Calculations with G0W0@PBE in ABINIT gave the minimum direct gaps of 15 crystals of space group P3m1, which are collected in the table. The structures used were those relaxed previously with r2SCAN, a separate method. The mean atomic mass requires no calculation of the kind described here. It is fixed by the formula.

| crystal | mean atomic mass (u) | minimum direct gap (eV) |
|---|---|---|
| YAlBN3 | 28.1 | 2.8 |
| AlBAsN | 31.7 | 1.3 |
| MgZn2O3 | 33.8 | 2.6 |
| SrAlSiH | 35.9 | 1.7 |
| Al2GaP3 | 36.1 | 2.9 |
| Al3AsP2 | 36.3 | 3.2 |
| CaZn2O3 | 36.5 | 2.4 |
| ScInN2 | 46.9 | 2.0 |
| SrAlGeH | 47.1 | 1.7 |
| GaInN2 | 53.1 | 0.7 |
| Ga3AsP2 | 57.7 | 1.8 |
| Ga2InAsP2 | 65.2 | 0.6 |
| AlGa2As3 | 65.2 | 1.3 |
| Al3Sb2As | 66.6 | 0.9 |
| In3AsP2 | 80.2 | 0.6 |

In general, the minimum direct gap is smaller where the mean atomic mass is higher. Against the tendency, CaZn2O3 shows a higher mean atomic mass than AlBAsN (36.5 u against 31.7 u) together with a larger minimum direct gap (2.4 eV against 1.3 eV). Along Al3AsP2 3.2 eV, Ga3AsP2 1.8 eV, In3AsP2 0.6 eV, where a single element moves down its group, the minimum direct gap decreases from each member to the next.